### Net spin moment per atom, mean nearest-neighbour distance and formation energy for a set of crystals of three elements

All entries are calculated values: the net spin moment per atom, mean nearest-neighbour distance and formation energy of 8 crystals of three elements, computed with PBEsol using Quantum ESPRESSO.

```
crystal	net moment per atom (μB)	mean nearest-neighbour distance (Å)	formation energy (eV/atom)
AlFe3C (Pm-3m)	0.591	2.007	-0.2283
BaTi3O6 (P4/mmm)	0.171	2.061	-2.7664
Sr3Ru2O7 (I4/mmm)	0.293	2.106	-2.0678
TaCrC2 (R-3m)	0.403	2.115	-0.2541
MnFe3Co2 (P4/mmm)	2.025	2.414	0.0269
CoNi2Cu (R3m)	0.687	2.439	0.0373
FeCoNi2 (R-3m)	1.380	2.457	0.0056
Mn2Ni3Pt3 (Pmmm)	1.141	2.572	-0.2404
```

Net spin moment per atom and mean nearest-neighbour distance are positively correlated in this set: crystals whose net spin moment per atom is larger mostly have a larger mean nearest-neighbour distance. One exception concerns AlFe3C and Sr3Ru2O7. The net spin moment per atom is larger for AlFe3C (0.591 μB) than for Sr3Ru2O7 (0.293 μB), whereas the mean nearest-neighbour distance is smaller for AlFe3C (2.007 Å) than for Sr3Ru2O7 (2.106 Å). No crystal in the table exceeds the mean nearest-neighbour distance of Mn2Ni3Pt3 (2.572 Å), and none falls below that of AlFe3C (2.007 Å).